# Effective electron mass and band gap of crystals that contain aluminium, computed values

The effective electron mass and band gap of the 9 crystals that contain aluminium in the following table are calculated values, obtained with PBEsol+D3(BJ) as implemented in SIESTA. Each structure entered these calculations after a prior relaxation with r2SCAN. The column of mean atomic masses is taken from the formulas and does not come from the calculations.

```
crystal	mean atomic mass (u)	electron mass (mₑ)	band gap (eV)
Al3B5N8 (Cm)	15.44	0.4	3.2
Al2CuAsSe2 (I-4m2)	58.40	0.2	0.8
Al3Ga5C6 (Pm)	35.83	0.2	0.6
AlIn3N4 (Pm)	53.43	0.1	0.5
AlN (zinc blende)	20.49	0.4	3.2
ZnAlInO4 (Imma)	38.74	0.3	2.2
Al3Ga3In2N8 (Pm)	39.49	0.2	1.2
AlAgTeS (C2)	73.63	0.2	1.2
AlAgTeS (P1)	73.63	0.2	1.1
```

The effective electron mass and the band gap tend to rise together: where the effective electron mass is larger, the band gap is mostly larger too.